## Calculated mean nearest-neighbour distance, formation energy and density of crystals that contain chromium

Using VASP 6.6.1 at the LDA level, we obtain the mean nearest-neighbour distance, formation energy and density for 9 crystals that contain chromium. The table below summarizes them.

```
crystal     structure  mean nearest-neighbour distance (Å)  formation energy (eV/atom)  density (g/cm³)
RbVCrO6          Imma                                1.928                     -2.2355              4.2
TiVCrN3          P3m1                                2.028                     -1.4278              6.3
TiVCrN3         P-3m1                                2.033                     -1.3958              6.3
TaCrN          P4/nmm                                2.063                     -1.0422             12.8
TiCrCN         P4/mmm                                2.027                     -0.8437              6.0
Cr2Se3            R-3                                2.451                     -0.3990              6.5
NbCrAlC        P6_3mc                                2.172                     -0.3502              6.2
Zr2Cr2SiC3       P3m1                                2.172                     -0.3280              6.3
TaVCrC          P-3m1                                2.192                     -0.0911             10.4
```

The density spans a range from 4.2 g/cm³ for RbVCrO6 to 12.8 g/cm³ for TaCrN. As a rule, though not without exception, the crystals with the higher density also show the larger mean nearest-neighbour distance. TiVCrN3 (P3m1) and NbCrAlC depart from the trend. With a density of 6.3 g/cm³, TiVCrN3 (P3m1) exceeds NbCrAlC (6.2 g/cm³), yet the mean nearest-neighbour distance of TiVCrN3 (P3m1), 2.028 Å, is smaller than that of NbCrAlC, 2.172 Å.